Table of crystals of space group I4/mmm with volume per atom and bulk modulus

Below are 6 crystals of space group I4/mmm. The columns give their volume per atom and bulk modulus. These values come from PBE calculations in Quantum ESPRESSO. The column for mean atomic mass needs no calculation. It follows directly from the formula.

```
crystal,mean atomic mass (u),volume per atom (Å³),bulk modulus (GPa)
Fe,56,10.79,183
AlIn3,93,25.02,40
Li4AgCl5,31,18.68,32
Al,27,16.47,78
TiH2,17,7.19,140
ZrH2,31,9.19,132
```

AlIn3 has the largest volume per atom in the table, at 25.02 Å³. TiH2 has the smallest, at 7.19 Å³. The volume per atom mostly falls as the bulk modulus grows. A few crystals may break this pattern. Compare Fe with TiH2. The bulk modulus is higher for Fe, at 183 GPa against 140 GPa. The volume per atom of Fe, 10.79 Å³, is nevertheless larger than that of TiH2, 7.19 Å³.